The table lists 14 sheets that contain selenium with their mean nearest-neighbour distance and layer spacing. All values come from PET-MAD-S 1.6+D3(BJ) calculations run in UPET.

| crystal | form | mean nearest-neighbour distance (Å) | layer spacing (Å) |
|---|---|---|---|
| SiSeS | 5 layers | 2.368 | 5.925 |
| Ga2Se5 | 2 layers | 2.417 | 6.245 |
| GaInSeS | 3 layers | 2.498 | 8.070 |
| MoSe2 | 2 layers | 2.525 | 6.550 |
| Sn4SeS7 | 2 layers | 2.577 | 5.974 |
| In3Se2S | 2 layers | 2.584 | 8.338 |
| MoTeSe | turned 180°, Se over Mo | 2.599 | 6.729 |
| ZrSeS | parallel, S over Se | 2.608 | 6.545 |
| GaSbSe2S | turned 180°, Se over S | 2.620 | 9.935 |
| InSe | turned 180°, Se over a hollow | 2.645 | 8.323 |
| ZrSe2 | 4 layers | 2.689 | 6.123 |
| ScSbTe2Se | 3 layers | 2.840 | 10.051 |
| Sb4Te3Se2S | 3 layers | 2.868 | 9.979 |
| Bi2Te2Se | parallel, Te over Bi | 3.049 | 10.400 |

Now compare the layer spacing with the mean nearest-neighbour distance. Crystals whose layer spacing is larger mostly have a larger mean nearest-neighbour distance too. This is a tendency, not a strict rule. GaInSeS and ZrSe2 break the pattern. The layer spacing of GaInSeS is larger: 8.070 Å against 6.123 Å. But its mean nearest-neighbour distance is smaller: 2.498 Å against 2.689 Å. In the table, Bi2Te2Se has the largest layer spacing. That value is 10.400 Å. At the other end sits SiSeS, with 5.925 Å.